**Calculated minimum direct gaps for crystals of space group P-1**

We calculated minimum direct gaps for 7 crystals of space group P-1. The runs used G0W0@r2SCAN in VASP. Results are in the table. The input structures had already been relaxed using r2SCAN+D3(BJ). Mean atomic mass comes from the chemical formula, not from the calculations.

\begin{tabular}{lrr}
\hline
crystal & mean atomic mass (u) & minimum direct gap (eV) \\
\hline
H2Se6C7 & 37.3 & 2.36 \\
H2C7S6 & 18.6 & 2.74 \\
N & 14.0 & 13.75 \\
H2C7O6 & 12.1 & 4.70 \\
H6C14SN2OF2 & 11.1 & 1.44 \\
H5C4SNO4 & 10.9 & 6.69 \\
H10C15O2 & 8.2 & 3.59 \\
\hline
\end{tabular}

In this table the mean atomic mass and the minimum direct gap show no clear relation. The minimum direct gap of N is the largest in the set (13.75 eV). The minimum direct gap of H6C14SN2OF2 is the smallest (1.44 eV).